All net spin moment per atom and density of states near the Fermi level values in the following table come from LAK calculations in VASP. The table covers 9 crystals of space group R-3m. The crystal structures come from an earlier relaxation with PBEsol.

```
crystal	net moment per atom (μB)	DOS within 0.2 eV of the Fermi level (states/eV per atom)
NiPd	0.6	1.022
FeCoNi2	1.5	0.849
FeNi	1.8	0.727
Ga2Fe3Mo3	0.9	0.715
Fe3Mo3Sn2	0.8	0.685
AlCo	0.7	0.495
Co2Cu3	0.7	0.471
NbCrN2	0.5	0.455
Fe3Co	2.4	0.302
```

The density of states near the Fermi level ranges from 0.302 states/eV per atom for Fe3Co up to 1.022 states/eV per atom for NiPd. Among these crystals, knowing the net spin moment per atom tells me little about the density of states near the Fermi level.